# Change in volume per atom and distance to the site's neighbours of point defects in crystals that contain oxygen

This table gathers 12 point defects in crystals that contain oxygen and gives the change in volume per atom and distance to the site's neighbours of each, as LDA predicts them in the unnamed plane-wave code.

| crystal | crystal structure | defect | change in volume (%) | mean distance to neighbours (Å) |
|---|---|---|---|---|
| GaCuGe2O6 | R3 | Al-doped, cell of 40 atoms | −1.210 | 1.921 |
| BaSrTiSnO6 | F-43m | Na-doped, cell of 40 atoms | −1.039 | 2.808 |
| LaYNb2O8 | C2 | Ti-doped, cell of 24 atoms | −0.868 | 1.856 |
| Ti2NbVO8 | Cm | Co-doped, cell of 36 atoms | −0.562 | 2.018 |
| SrTiO3 | cubic perovskite | Ga-doped, cell of 40 atoms | −0.041 | 1.950 |
| Hf2TiNbO8 | C2/m | 3.12% F | 0.502 | 2.157 |
| Zr2HfTiO8 | I-4 | In-doped, cell of 48 atoms | 0.700 | 2.072 |
| AlGaO3 | R3c | 12.5% Si | 0.774 | 1.813 |
| LaYO3 | P-3m1 | Sr-doped, cell of 30 atoms | 0.903 | 2.623 |
| TiSiO4 | P-6m2 | Al-doped, cell of 36 atoms | 1.776 | 1.727 |
| KCoO2 | P4/nmm | Sn-doped, cell of 32 atoms | 3.744 | 1.907 |
| ZrGeO4 | F222 | 25% P, +1.5% biaxial strain in the (110) plane | 9.691 | 2.596 |

ZrGeO4 with 25% P has the largest change in volume per atom in the table, 9.691 %, while Al-doped GaCuGe2O6 has the smallest, −1.210 %. The distances to the site's neighbours scatter without a clear trend when we order the crystals by change in volume per atom.